# Distance to the site's neighbours and density of states near the Fermi level calculated for point defects in crystals that contain aluminium

The table below lists the distance to the site's neighbours and density of states near the Fermi level of 8 point defects in crystals that contain aluminium. All values were calculated with PBE in Quantum ESPRESSO 7.5.

| crystal | crystal structure | defect | mean distance to neighbours (Å) | DOS within 0.4 eV of the Fermi level (states/eV per atom) |
|---|---|---|---|---|
| Nb4AlC3 | P6_3/mmc | 12.5% Hf | 2.227 | 0.25 |
| BaAl2P2 | P6_3/mmc | 6.25% Ge | 2.503 | 0.15 |
| Al3Ru2 | I4/mmm | 16.7% Ga | 2.795 | 0.36 |
| Al5CuIr | P-6m2 | 10% Au | 2.896 | 0.41 |
| AlInCu | Amm2 | 8.33% Hg | 3.080 | 0.34 |
| MgAl | R-3m | Sn-doped, cell of 32 atoms | 3.114 | 0.44 |
| Al5Ga2 | R-3m | 20% Pb | 3.253 | 0.43 |
| Ba5Al5Pb | P-6m2 | Sr-doped, cell of 33 atoms | 3.497 | 0.46 |

The density of states near the Fermi level and the distance to the site's neighbours mostly move in the same direction. A crystal with a higher density of states near the Fermi level usually also has a larger distance to the site's neighbours. Comparing Nb4AlC3 with 12.5% Hf with BaAl2P2 with 6.25% Ge shows an exception. The density of states near the Fermi level of Nb4AlC3 with 12.5% Hf is higher (0.25 states/eV per atom against 0.15 states/eV per atom), while its distance to the site's neighbours is smaller (2.227 Å against 2.503 Å). The density of states near the Fermi level ranges from 0.15 states/eV per atom for BaAl2P2 with 6.25% Ge to 0.46 states/eV per atom for Sr-doped Ba5Al5Pb.